Exercise: band gaps for a set of crystals of two elements

Consider the following 8 crystals of two elements. Their band gaps were calculated using VASP at the TPSSh level, and the results are given in the table. It should be borne in mind that the atomic positions and cell shapes come from a prior relaxation with HSE06. The mean atomic mass is simply worked out from the formula, and so stands apart from the calculated values.

| crystal | structure | mean atomic mass (u) | band gap (eV) |
|---|---|---|---|
| Li2O | antifluorite | 10.0 | 5.965 |
| SiO2 | P6_222 | 20.0 | 7.077 |
| K2O | antifluorite | 31.4 | 2.948 |
| ZnO | wurtzite | 40.7 | 1.720 |
| SnO2 | P6_222 | 50.2 | 3.182 |
| Ta2O5 | C2/m | 63.1 | 4.233 |
| GaAs | wurtzite | 72.3 | 1.181 |
| ZnTe | P6_422 | 96.5 | 1.103 |

The band gap and the mean atomic mass broadly move in opposite directions: the crystals with a larger band gap are, for the most part, those with a lower mean atomic mass. This does not hold for every pair. Although the band gap of Ta2O5 (4.233 eV) is larger than that of K2O (2.948 eV), the mean atomic mass of Ta2O5 is higher: 63.1 u against 31.4 u. Looking down the band gap column, the values run from 1.103 eV for ZnTe up to 7.077 eV for SiO2.